### Crystals of space group C2/m that contain nitrogen compared by Young's modulus, longitudinal speed of sound and Debye temperature

The table below lists the Young's modulus, longitudinal speed of sound and Debye temperature of 19 crystals of space group C2/m that contain nitrogen, as calculated with PET-MAD-S 1.6 in UPET 0.3.1.

| crystal | Young's modulus (GPa) | longitudinal speed of sound (km/s) | elastic Debye temperature (K) |
|---|---|---|---|
| AlIn2Sb2N | 29 | 3.097 | 155.86 |
| Zr4W3N7 | 152 | 5.157 | 341.52 |
| Zr4Ta3N7 | 285 | 6.026 | 479.65 |
| MgZn2C3N6 | 107 | 6.787 | 506.55 |
| ZrNb3N4 | 273 | 6.949 | 540.00 |
| YScAlN3 | 181 | 7.560 | 551.30 |
| Hf2V2CN3 | 351 | 6.639 | 555.42 |
| Mg2ZnC3N6 | 111 | 7.308 | 565.43 |
| Zr4Nb3N7 | 290 | 7.079 | 565.87 |
| Y6ScInN8 | 266 | 7.119 | 585.77 |
| Nb3CN2 | 323 | 7.279 | 590.23 |
| Zr8SiCN6 | 304 | 7.337 | 594.58 |
| Zr5SiN6 | 330 | 7.556 | 644.60 |
| Ca3Zr2HfN6 | 317 | 7.630 | 658.12 |
| Sc2Al3GaIn2N8 | 352 | 8.398 | 743.75 |
| Sc5InN6 | 347 | 8.692 | 776.24 |
| Sc5GaN6 | 363 | 9.229 | 831.64 |
| Ti3CN2 | 413 | 9.605 | 876.72 |
| Sc5AlN6 | 395 | 9.985 | 925.55 |

Looking down the column for longitudinal speed of sound, we find the highest value for Sc5AlN6 (9.985 km/s) and the lowest for AlIn2Sb2N (3.097 km/s). There is a tendency for longitudinal speed of sound and Debye temperature to go together: a higher longitudinal speed of sound generally comes with a higher Debye temperature. An exception is YScAlN3: its longitudinal speed of sound is higher than that of Y6ScInN8 (7.560 km/s against 7.119 km/s), yet its Debye temperature is lower (551.30 K against 585.77 K). A similar departure is seen with ZrNb3N4 and Hf2V2CN3. The longitudinal speed of sound of ZrNb3N4 is higher than that of Hf2V2CN3, 6.949 km/s against 6.639 km/s, but its Debye temperature, 540.00 K, is lower than that of Hf2V2CN3, which is 555.42 K. Along Sc5AlN6 9.985 km/s, Sc5GaN6 9.229 km/s, Sc5InN6 8.692 km/s, where one element moves down its group while the rest stay the same, the longitudinal speed of sound decreases step by step. If we separate the 6 crystals that contain scandium from the rest, we find a mean longitudinal speed of sound of 8.497 km/s for them and of 6.804 km/s for the others.